Below are 7 films that contain oxygen. Their ionisation energy, electron affinity, minimum direct gap and surface energy were computed at the PBE level with the unnamed plane-wave code.

| crystal | crystal structure | film | ionisation energy (eV) | electron affinity (eV) | minimum direct gap (eV) | surface energy (J/m²) |
|---|---|---|---|---|---|---|
| NaLaO2(110) | I4_1/amd | 10.2 Å | 3.53 | 1.7 | 1.924 | 1.13 |
| MgTiO3(11-20) | R-3 | 5.1 Å | 6.79 | 3.6 | 3.187 | 1.08 |
| LaClO(100) | P4/nmm | 8.3 Å | 5.86 | 1.7 | 4.392 | 0.58 |
| SnSiO4(100) | I-4 | 10.5 Å | 7.96 | 5.5 | 2.498 | 0.71 |
| SrMoO4(001) | I4_1/a | 6.1 Å | 7.08 | 3.3 | 3.812 | 0.36 |
| Lu2Si3N4O3(100) | P-42_1m | 11.4 Å | 4.73 | 3.3 | 1.441 | 2.40 |
| Mg2SnO4(100) | Pbam | 13.0 Å | 6.49 | 4.8 | 1.819 | 1.52 |

Of all the crystals, Lu2Si3N4O3(100) has the highest surface energy, with 2.40 J/m². At the other end stands SrMoO4(001), with 0.36 J/m². Compare any two crystals in the table. In most cases, the one with the larger minimum direct gap has the lower surface energy. MgTiO3(11-20) and SnSiO4(100) run against this tendency. Although MgTiO3(11-20) has the larger minimum direct gap (3.187 eV, compared with 2.498 eV for SnSiO4(100)), its surface energy of 1.08 J/m² is higher than the 0.71 J/m² of SnSiO4(100).